Table of density, lattice parameter a and minimum direct gap: crystals of space group Pm

We calculated the density, lattice parameter a and minimum direct gap of 8 crystals of space group Pm with PBE+D3(BJ) in SIESTA 5.4.2 and give the results in the table. Mean atomic masses are given for comparison. They follow from the formula and are not an output of the calculations.

| crystal | mean atomic mass (u) | density (g/cm³) | a (Å) | minimum direct gap (eV) |
|---|---|---|---|---|
| Hg5PbS6 | 116.9 | 7.309 | 7.01 | 0.796 |
| Na2Sb2TeSe3 | 81.8 | 5.072 | 7.25 | 0.985 |
| In8As3P5 | 81.1 | 4.972 | 6.96 | 0.250 |
| Ga4As3P | 66.8 | 4.888 | 6.58 | 0.651 |
| Ga8As3P5 | 58.6 | 4.509 | 6.47 | 1.050 |
| Al4As3P | 45.5 | 3.357 | 6.55 | 1.748 |
| Si2GeSn3N8 | 42.6 | 5.080 | 8.37 | 1.077 |
| Al8As3P5 | 37.2 | 2.880 | 6.45 | 1.760 |

Of the crystals in the table, Si2GeSn3N8 has the largest lattice parameter a, 8.37 Å, and Al8As3P5 the smallest, 6.45 Å. The density and the lattice parameter a tend to go together. A higher density usually comes with a larger lattice parameter a. Hg5PbS6 and Na2Sb2TeSe3 go the other way. Although the density of Hg5PbS6 is higher (7.309 g/cm³ versus 5.072 g/cm³), its lattice parameter a of 7.01 Å is smaller than the 7.25 Å found for Na2Sb2TeSe3. The series Al8As3P5 6.45 Å, Ga8As3P5 6.47 Å, In8As3P5 6.96 Å differs in one element only, taken from successive rows of one group. The lattice parameter a rises throughout.